This table reports calculated minimum direct gaps for 7 crystals that contain fluorine. The calculations were made with PBE in CP2K 2026.2. The geometry of each crystal comes from a prior relaxation with PBEsol. Unlike the other columns, the mean atomic mass was not calculated but derived from the formula of each crystal.

```
crystal	mean atomic mass (u)	minimum direct gap (eV)
PbClF (P4/nmm)	87.2	3.48
BiF3 (Pnma)	66.5	5.25
LuF3 (P-3m1)	58.0	7.03
KSnF3 (cubic perovskite)	43.0	1.58
CoF2 (rutile)	32.3	0.82
FeF2 (rutile)	31.3	0.63
MgZnH2F2 (Cmmm)	21.6	1.06
```

Of the crystals in the table, LuF3 has the largest minimum direct gap (7.03 eV) and FeF2 the smallest (0.63 eV). A higher mean atomic mass usually goes together with a larger minimum direct gap in this table. PbClF does not fit this tendency: its mean atomic mass is higher than that of LuF3 (87.2 u against 58.0 u), yet its minimum direct gap is smaller (3.48 eV against 7.03 eV).